## Elastic constant C11 and Young's modulus of crystals of two elements

Using SevenNet 0.13.0, the elastic constant C11 and Young's modulus of the 10 crystals of two elements collected in this table were computed with SevenNet-l3i5+D3(BJ). As for the mean atomic mass, it is fixed by the formula and does not depend on the calculations.

```
crystal,C11 (GPa),Young's modulus (GPa),mean atomic mass (u)
Si3N4 (Fd-3m),582.4,606.54,20.04
Mg3As2 (P-3m1),102.7,62.82,44.55
MoS2 (R3m),198.8,81.62,53.36
In2S3 (R-3m),104.6,46.64,65.16
HfO2 (P4_2/nmc),365.6,179.82,70.16
GaAs (zinc blende),90.5,72.50,72.32
HfS2 (CdI2 type),137.9,72.81,80.87
ZrSe2 (CdI2 type),95.5,52.27,83.06
Bi2O3 (Fd-3m),63.1,52.07,93.19
SrTe (rock salt),80.3,42.99,107.61
```

Among these crystals, Si3N4 has the highest Young's modulus, 606.54 GPa, and SrTe the lowest Young's modulus, 42.99 GPa. In most cases, a higher elastic constant C11 goes together with a higher Young's modulus. One deviation concerns In2S3 and GaAs, where the elastic constant C11 is higher for In2S3 (104.6 GPa, compared with 90.5 GPa for GaAs) but the Young's modulus of In2S3 (46.64 GPa) is lower than that of GaAs (72.50 GPa).